## Shear modulus, elastic constant C11, Poisson's ratio and Debye temperature of crystals of three elements

The table below lists the shear modulus, elastic constant C11, Poisson's ratio and Debye temperature of 17 crystals of three elements. All values were calculated with WC using SIESTA 5.4.2.

```json
[
  {"crystal": "GaAgTe2 (I-42d)", "shear modulus (GPa)": 16, "C11 (GPa)": 67.2, "Poisson's ratio": 0.3637, "elastic Debye temperature (K)": 174},
  {"crystal": "ZnSnSb2 (I-42d)", "shear modulus (GPa)": 23, "C11 (GPa)": 68.0, "Poisson's ratio": 0.2952, "elastic Debye temperature (K)": 212},
  {"crystal": "ZnCd3Se4 (P-43m)", "shear modulus (GPa)": 18, "C11 (GPa)": 72.2, "Poisson's ratio": 0.3629, "elastic Debye temperature (K)": 200},
  {"crystal": "CaMg2Bi2 (P-3m1)", "shear modulus (GPa)": 24, "C11 (GPa)": 73.5, "Poisson's ratio": 0.2383, "elastic Debye temperature (K)": 222},
  {"crystal": "CaMg2Sb2 (P-3m1)", "shear modulus (GPa)": 28, "C11 (GPa)": 82.8, "Poisson's ratio": 0.2290, "elastic Debye temperature (K)": 289},
  {"crystal": "ZnCd3S4 (P-43m)", "shear modulus (GPa)": 21, "C11 (GPa)": 84.2, "Poisson's ratio": 0.3631, "elastic Debye temperature (K)": 245},
  {"crystal": "Ga4Sb3P (P-43m)", "shear modulus (GPa)": 33, "C11 (GPa)": 87.0, "Poisson's ratio": 0.2504, "elastic Debye temperature (K)": 278},
  {"crystal": "CaLiSb (P4/nmm)", "shear modulus (GPa)": 29, "C11 (GPa)": 88.3, "Poisson's ratio": 0.2041, "elastic Debye temperature (K)": 311},
  {"crystal": "LiPdSn2 (Heusler)", "shear modulus (GPa)": 14, "C11 (GPa)": 90.3, "Poisson's ratio": 0.4180, "elastic Debye temperature (K)": 170},
  {"crystal": "TlCuS2 (P-4m2)", "shear modulus (GPa)": 20, "C11 (GPa)": 100.7, "Poisson's ratio": 0.3558, "elastic Debye temperature (K)": 216},
  {"crystal": "Li2HfF6 (P-31m)", "shear modulus (GPa)": 40, "C11 (GPa)": 104.5, "Poisson's ratio": 0.2346, "elastic Debye temperature (K)": 414},
  {"crystal": "LuTeF (R-3m)", "shear modulus (GPa)": 23, "C11 (GPa)": 107.3, "Poisson's ratio": 0.3422, "elastic Debye temperature (K)": 203},
  {"crystal": "Ga4As3P (P-43m)", "shear modulus (GPa)": 44, "C11 (GPa)": 111.8, "Poisson's ratio": 0.2420, "elastic Debye temperature (K)": 349},
  {"crystal": "ZnSiAs2 (I-42d)", "shear modulus (GPa)": 44, "C11 (GPa)": 125.3, "Poisson's ratio": 0.2749, "elastic Debye temperature (K)": 366},
  {"crystal": "GaInP2 (P-4m2)", "shear modulus (GPa)": 39, "C11 (GPa)": 131.5, "Poisson's ratio": 0.2707, "elastic Debye temperature (K)": 345},
  {"crystal": "MgZnO2 (P-4m2)", "shear modulus (GPa)": 37, "C11 (GPa)": 205.8, "Poisson's ratio": 0.3726, "elastic Debye temperature (K)": 433},
  {"crystal": "TaFeSb (half-Heusler)", "shear modulus (GPa)": 98, "C11 (GPa)": 359.2, "Poisson's ratio": 0.2848, "elastic Debye temperature (K)": 375}
]
```

If we compare the shear modulus with the Debye temperature, we see a general tendency for a higher shear modulus to come with a higher Debye temperature. Ga4As3P and MgZnO2 are one example that goes against this tendency. Ga4As3P has the higher shear modulus (44 GPa against 37 GPa), but its Debye temperature is lower: 349 K against 433 K. Of all the crystals listed, TaFeSb has the highest shear modulus, at 98 GPa. The lowest shear modulus belongs to LiPdSn2, at 14 GPa.